This table lists the distance to the site's neighbours and substitution energy of 8 point defects in crystals that contain cadmium, calculated with PET-OMat-S in UPET.

```
crystal,crystal structure,defect,mean distance to neighbours (Å),substitution energy (eV)
Zn3CdO4,Pm,"Mg-doped, cell of 32 atoms",2.010,-2.404
ZnCdO2,P3m1,"Y-doped, cell of 36 atoms",2.144,-5.277
Cd4SeS3,Pmm2,"Mn-doped, cell of 32 atoms",2.441,0.192
CdS,zinc blende,"Mg-doped, cell of 32 atoms",2.480,-1.532
Cd6Te2SeS3,P3m1,"P-doped, cell of 36 atoms",2.509,1.117
MgZnCd3Te5,R3m,"Bi-doped, cell of 30 atoms",2.830,2.253
Cd3Hg2Te3Se2,R3m,"Bi-doped, cell of 30 atoms",2.870,1.818
Zn2Cd4Se3S3,P3m1,"Br-doped, cell of 36 atoms",2.947,0.205
```

As a tendency, the distance to the site's neighbours is larger for crystals whose substitution energy is higher. The tendency does not hold for Bi-doped MgZnCd3Te5 and Br-doped Zn2Cd4Se3S3. Although the substitution energy of Bi-doped MgZnCd3Te5 is higher (2.253 eV compared with 0.205 eV), its distance to the site's neighbours, 2.830 Å, is smaller than that of Br-doped Zn2Cd4Se3S3, 2.947 Å. Of the crystals listed, 3 contain tellurium. Their mean substitution energy is 1.729 eV, against -1.763 eV for the remainder. Values of the substitution energy lie between -5.277 eV, for Y-doped ZnCdO2, and 2.253 eV, for Bi-doped MgZnCd3Te5. The defects are neutral, and their energies are for atoms exchanged with the pure elements.